### Point defects in crystals that contain titanium, distance to the site's neighbours, substitution energy and change in volume per atom

Calculated values, MACE-MPA-0 in MACE: distance to the site's neighbours, substitution energy and change in volume per atom for 17 point defects in crystals that contain titanium, one row per crystal.

| crystal | crystal structure | defect | mean distance to neighbours (Å) | substitution energy (eV) | change in volume (%) |
|---|---|---|---|---|---|
| Hf2TiCN2 | P-3m1 | Nb-doped, cell of 24 atoms | 2.267 | 1.35 | -0.799 |
| HfTi2N3 | I4/mmm | Nb-doped, cell of 30 atoms | 2.202 | 1.68 | -0.750 |
| Ti2Pt2SiGe | P-4m2 | P-doped, cell of 24 atoms | 2.571 | 0.45 | -0.690 |
| TiVSi2 | Cmmm | Mn-doped, cell of 32 atoms | 2.660 | 0.32 | -0.280 |
| Ti8Si7Ge | Pmmm | Ga-doped, cell of 32 atoms | 2.772 | 0.25 | 0.001 |
| Ti3Zn3N | Fd-3m | C-doped, cell of 28 atoms | 2.152 | 2.04 | 0.474 |
| Ti3Sb | Pm-3n | In-doped, cell of 32 atoms | 2.917 | 1.11 | 0.573 |
| Ti | hcp | Sc-doped, cell of 36 atoms | 2.939 | 0.23 | 0.575 |
| ZrTi2N3 | P-3m1 | Sn-doped, cell of 24 atoms | 2.239 | 5.85 | 0.753 |
| Ti4Co4SbAs3 | P-43m | Sc-doped, cell of 24 atoms | 2.571 | -0.32 | 0.774 |
| Ti3PtSi4 | Pm | Sc-doped, cell of 32 atoms | 2.684 | 0.07 | 1.381 |
| TiNbC | P3m1 | Zr-doped, cell of 27 atoms | 2.262 | 0.17 | 1.434 |
| SrTiO3 | cubic perovskite | Nb-doped, cell of 35 atoms | 2.006 | 1.13 | 1.791 |
| TiNbB2 | Amm2 | Zr-doped, cell of 28 atoms | 2.476 | 0.76 | 1.846 |
| ZrHfTi2O8 | Cmm2 | Bi-doped, cell of 48 atoms | 2.261 | 7.72 | 2.577 |
| Ti8CN3 | Cmmm | S-doped, cell of 24 atoms | 2.267 | 1.88 | 4.194 |
| Ti2CN | I4_1/amd | As-doped, cell of 32 atoms | 2.346 | 5.14 | 4.491 |

I get the smallest change in volume per atom for Nb-doped Hf2TiCN2 (-0.799 %) and the largest change in volume per atom for As-doped Ti2CN (4.491 %). In these crystals the substitution energy and the change in volume per atom look unrelated. Mean change in volume per atom: 2.330 % over the 4 crystals that contain carbon, 0.694 % over all others.